# Computed minimum direct gaps for a set of crystals of 5 elements

Listed here are 8 crystals of 5 elements together with their minimum direct gaps, as calculated in VASP at the r2SCANh level. Before these calculations, the structures had been relaxed using r2SCAN. No calculation is needed for the mean atomic mass, which is determined by the formula.

```
crystal               mean atomic mass (u)  minimum direct gap (eV)
RbKInAgCl6 (F-43m)                    56.0                    2.274
RbKLiInCl6 (F-43m)                    45.9                    4.383
Cu4Hg2GeSnSe8 (Amm2)                  92.4                    0.297
RbKInCuCl6 (F-43m)                    51.6                    0.899
BaZrTiSnO6 (P4mm)                     49.1                    3.164
RbKNaInCl6 (F-43m)                    47.5                    4.613
Na2ScPCO7 (P2_1/m)                    20.5                    6.101
In2CuAgTe2Se2 (C2)                   101.8                    0.742
```

Where the mean atomic mass is higher, the minimum direct gap is usually smaller, although the relation is not strict. RbKInAgCl6 does not follow this pattern: its mean atomic mass is higher than that of RbKInCuCl6 (56.0 u against 51.6 u), yet its minimum direct gap is larger (2.274 eV against 0.899 eV).